**Table of volume per atom and elastic constant C33 for crystals that contain germanium**

We calculated the volume per atom and elastic constant C33 of 13 crystals that contain germanium. The method was LDA, and the program was CP2K. The results are in the table.

```
crystal    structure  volume per atom (Å³)  C33 (GPa)
Ge2Sn           P3m1                  25.5        129
ZrGeO4         I-4m2                  12.1        273
GeC         wurtzite                  11.4        509
GeSn2Se6       P-31m                  23.8         31
SiGe3          P-4m2                  21.2        138
Ge2SnS3         P3m1                  20.3         61
GeSnS2        P4/mmm                  20.9        181
Ge4Te3Se         R3m                  25.1         54
SiGe        wurtzite                  20.6        205
Si4GeSn        I-4m2                  21.9        138
Si3Ge3N8          R3                  10.1        492
In2GeTe3S        R3m                  26.4         49
Ge2TeSe       P4/mmm                  23.3        185
```

- The largest volume per atom belonged to In2GeTe3S. It came to 26.4 Å³. The smallest belonged to Si3Ge3N8, at 10.1 Å³.
- A higher elastic constant C33 generally went with a smaller volume per atom. This was a tendency, not a strict rule.
- Ge2TeSe went against this. Its elastic constant C33 was higher than that of Ge2SnS3 (185 GPa against 61 GPa). Yet its volume per atom was larger: 23.3 Å³ against 20.3 Å³.
- The mean volume per atom was 24.9 Å³ for the 3 crystals that contain tellurium. It was 18.8 Å³ for all other crystals.